Density and minimum direct gap computed for a set of crystals of two elements

The table lists density and minimum direct gap for 10 crystals of two elements, calculated with MS-PBEl in VASP. The mean atomic mass in the table comes from the formula of each crystal rather than from the calculations.

| crystal | mean atomic mass (u) | density (g/cm³) | minimum direct gap (eV) |
|---|---|---|---|
| CaF2 (Pnnm) | 26 | 2.570 | 7.37 |
| CaF2 (rutile) | 26 | 2.571 | 7.37 |
| MgO2 (Pa-3) | 19 | 3.201 | 4.59 |
| Al2O3 (R-3c) | 20 | 3.909 | 6.63 |
| ZnS (zinc blende) | 49 | 4.010 | 2.48 |
| TiO2 (P4_2/mnm) | 27 | 4.142 | 2.18 |
| BAs (zinc blende) | 43 | 5.132 | 3.69 |
| BAs (wurtzite) | 43 | 5.136 | 2.46 |
| Ga2O3 (R-3c) | 37 | 6.283 | 3.09 |
| In2O3 (R-3c) | 56 | 7.032 | 1.36 |

There is a general tendency for a larger minimum direct gap to go with a lower density. A departure from this pattern is seen for Ga2O3 and TiO2. Their minimum direct gaps are 3.09 eV and 2.18 eV, so Ga2O3 has the larger minimum direct gap, but the densities are 6.283 g/cm³ and 4.142 g/cm³, so the density of Ga2O3 is higher. The minimum direct gap falls steadily along Al2O3 6.63 eV, Ga2O3 3.09 eV, In2O3 1.36 eV, a series in which one element moves down its group of the periodic table.